Below are 6 point defects in crystals that contain sodium. Their gap between filled and empty levels, distance to the site's neighbours, maximum atomic spin moment and change in volume per atom were calculated using PBE as implemented in SIESTA.

```
crystal,crystal structure,defect,gap between filled and empty levels (eV),mean distance to neighbours (Å),max. spin moment of an atom (μB),change in volume (%)
Na3ClO,Pm-3m,25% P,0.0,2.5980,0.7,14.9
NaLiCl2O8,Amm2,"Se-doped, cell of 24 atoms",0.0,1.7095,0.2,4.4
Na2Te,Pnma,"P-doped, cell of 24 atoms",0.0,3.1448,0.6,-2.5
NaF,rock salt,"Zn-doped, cell of 32 atoms",0.1,2.4092,0.4,1.0
NaHF2,R-3m,"Pt-doped, cell of 32 atoms",1.2,2.5095,0.8,2.1
NaYF4,R-3m,25% O,0.4,2.6177,0.8,2.2
```

The mean gap between filled and empty levels is 0.6 eV for the 3 crystals that contain fluorine and 0.0 eV for the others. Crystals with a larger maximum atomic spin moment tend to have a larger gap between filled and empty levels as well. The tendency does not hold for Na3ClO with 25% P against Zn-doped NaF: the maximum atomic spin moment is larger for Na3ClO with 25% P (0.7 μB against 0.4 μB), whereas its gap between filled and empty levels is smaller (0.0 eV against 0.1 eV).